Below you will find 7 crystals that contain tellurium, together with their band gaps. These numbers were calculated using SIESTA 5.4.2 and vdW-DF. A separate method, r2SCAN, was used to relax the crystal structures before these calculations were run. Bear in mind that the mean atomic mass needs no calculation of this kind, since it comes straight from the formula.

| crystal | mean atomic mass (u) | band gap (eV) |
|---|---|---|
| V3Ag2TeS6 (P-62m) | 57.38 | 0.000 |
| Zn3TeSeS (Imm2) | 72.46 | 1.378 |
| K2TeI6 (Fm-3m) | 107.47 | 1.180 |
| Nb5Te4 (I4/m) | 108.33 | 0.000 |
| Rb2TeI6 (Fm-3m) | 117.77 | 1.222 |
| Cs2TeI6 (Fm-3m) | 128.31 | 1.299 |
| Tl2TeI6 (Fm-3m) | 144.20 | 1.115 |

Knowing the band gap of a crystal in this table tells us little about its mean atomic mass.